Computed defect formation energy, outward shift of the neighbours and maximum gap near the Fermi level for point defects in crystals that contain antimony

For this sheet I ran r2SCAN calculations in VASP on 13 point defects in crystals that contain antimony. The table gives the resulting defect formation energy, outward shift of the neighbours and maximum gap near the Fermi level.

| crystal | crystal structure | defect | defect formation energy (eV) | mean outward shift of neighbours (Å) | max. gap near the Fermi level (eV) |
|---|---|---|---|---|---|
| NaSbO2 | C2/c | O vacancy, cell of 31 atoms | 3.97 | -0.059 | 1.02 |
| CoSbS | P2_13 | S vacancy, cell of 23 atoms | 3.25 | -0.033 | 0.28 |
| Al4GaSb2As3 | Imm2 | Al vacancy (next to 2 As and 2 Sb), cell of 29 atoms | 3.23 | -0.252 | 0.54 |
| Al4GaSb5 | Imm2 | Ga-on-Al antisite (site 1 of 2), cell of 30 atoms | 0.06 | -0.011 | 1.28 |
| InBSbP | R3m | B vacancy, cell of 27 atoms | 1.01 | -0.473 | 0.42 |
| BiSbTe2Se | – | Te vacancy (site 3 of 4), sheet, cell of 19 atoms | 1.60 | -0.130 | 0.55 |
| AlGa5Sb6 | C222 | Ga vacancy (site 3 of 3), cell of 23 atoms | 2.47 | -0.208 | 0.39 |
| Al3Ga2Sb5 | R3m | Al vacancy (site 1 of 3), cell of 29 atoms | 2.76 | -0.260 | 0.46 |
| AlGa2InSb4 | Cm | Al-on-Ga antisite (site 1 of 2), cell of 32 atoms | -0.07 | 0.011 | 0.34 |
| Sr6BiSbN2 | Fm-3m | N vacancy, cell of 29 atoms | 3.07 | 0.117 | 0.47 |
| Sb4Te3Se3 | – | Sb vacancy (site 2 of 4), sheet, cell of 19 atoms | 1.78 | -0.389 | 0.42 |
| GeSb2Te2Se2 | – | Te vacancy (3-fold site), sheet, cell of 27 atoms | 1.36 | -0.162 | 0.64 |
| Sc2Ni2BiSb | R3m | Sb-on-Sc antisite (10-fold site), cell of 24 atoms | 3.40 | 0.036 | 0.30 |

Knowing the defect formation energy of a crystal in this table tells me little about its outward shift of the neighbours. Each defect is neutral, and any atom added or removed is exchanged with its pure element.